We calculated the mean nearest-neighbour distance, Debye temperature and Young's modulus of 7 crystals of space group P-3m1. The method was HSE06, and the program was the unnamed code. The results fill the table below.

```
crystal,mean nearest-neighbour distance (Å),elastic Debye temperature (K),Young's modulus (GPa)
TiMo3N4,2.1360,810.4,571.37
WMo3N4,2.1419,729.5,621.31
TaMo3N4,2.1494,730.4,613.08
ZrTaC2,2.2667,661.6,524.03
Sc3CoCu2,2.7081,385.8,121.97
Y2Se3,2.8341,178.6,36.19
Y3Mg2Zn,3.2056,316.2,79.96
```

- At the top for mean nearest-neighbour distance stands Y3Mg2Zn, with 3.2056 Å. At the bottom stands TiMo3N4, with 2.1360 Å.
- There is a clear trend. A larger mean nearest-neighbour distance tends to come with a lower Debye temperature. A few crystals may break it.
- Not every crystal fits. TaMo3N4 has a larger mean nearest-neighbour distance than WMo3N4, 2.1494 Å against 2.1419 Å. Yet its Debye temperature is higher, 730.4 K against 729.5 K.